# Density of states near the Fermi level and Fermi velocity of crystals that contain carbon

The table lists the density of states near the Fermi level and Fermi velocity of 11 crystals that contain carbon, calculated with PBEsol in FLEUR. The mean atomic mass is not a result of the calculations. It follows directly from the chemical formula.

| crystal | structure | DOS within 0.2 eV of the Fermi level (states/eV per atom) | mean Fermi velocity (×10⁵ m/s) | mean atomic mass (u) |
|---|---|---|---|---|
| TiWC2 | Pmm2 | 0.8 | 2.7 | 63.9 |
| VWMoC | P3m1 | 1.0 | 2.7 | 85.7 |
| TaCrC2 | P4/mmm | 0.6 | 3.1 | 64.2 |
| NbSiC2 | R3m | 0.5 | 3.4 | 36.3 |
| TaNbC2 | Pmm2 | 0.8 | 3.6 | 74.5 |
| TaC | WC type | 0.8 | 3.8 | 96.5 |
| WMoSiC | P3m1 | 0.3 | 4.5 | 80.0 |
| NbC | Cmcm | 0.4 | 5.6 | 52.5 |
| TiTaC2 | P4/mmm | 0.3 | 7.0 | 63.2 |
| TaNbCN | R3m | 0.3 | 7.9 | 75.0 |
| SnGeSiC | Pmm2 | 0.3 | 8.4 | 57.9 |

Averaged over the 3 crystals that contain tungsten, the Fermi velocity is 3.3 ×10⁵ m/s, compared with 5.3 ×10⁵ m/s for the remaining crystals. There is a tendency for the density of states near the Fermi level to be lower in crystals whose Fermi velocity is higher. The trend is broken by TaNbC2 and TaCrC2. With 3.6 ×10⁵ m/s, TaNbC2 has a higher Fermi velocity than TaCrC2 with 3.1 ×10⁵ m/s, but the density of states near the Fermi level of TaNbC2 (0.8 states/eV per atom) is higher than that of TaCrC2 (0.6 states/eV per atom).